Results for crystals that contain oxygen: band gaps

The table gives band gaps for 7 crystals that contain oxygen, calculated with LDA in Quantum ESPRESSO. Relaxation of the structures was done first, with rev-vdW-DF2. Mean atomic mass is taken from the formula rather than calculated.

| crystal | band gap (eV) | mean atomic mass (u) |
|---|---|---|
| Pb3SeO6 (Cmcm) | 1.7 | 80 |
| FeSbO3 (P4mm) | 0.4 | 45 |
| MoO3 (Cmcm) | 0.0 | 36 |
| CdO (rock salt) | 0.0 | 64 |
| PbO (P4/nmm) | 1.3 | 112 |
| Pb3TeO6 (Cmcm) | 0.9 | 85 |
| CuSnO2 (P4mm) | 0.0 | 54 |

The tendency is for the band gap to be larger in crystals whose mean atomic mass is higher. Not every pair follows the tendency. CdO has a higher mean atomic mass than FeSbO3 (64 u and 45 u), but its band gap is smaller (0.0 eV and 0.4 eV). Taking the 3 crystals that contain lead, the band gap averages 1.3 eV, against 0.1 eV for the remainder.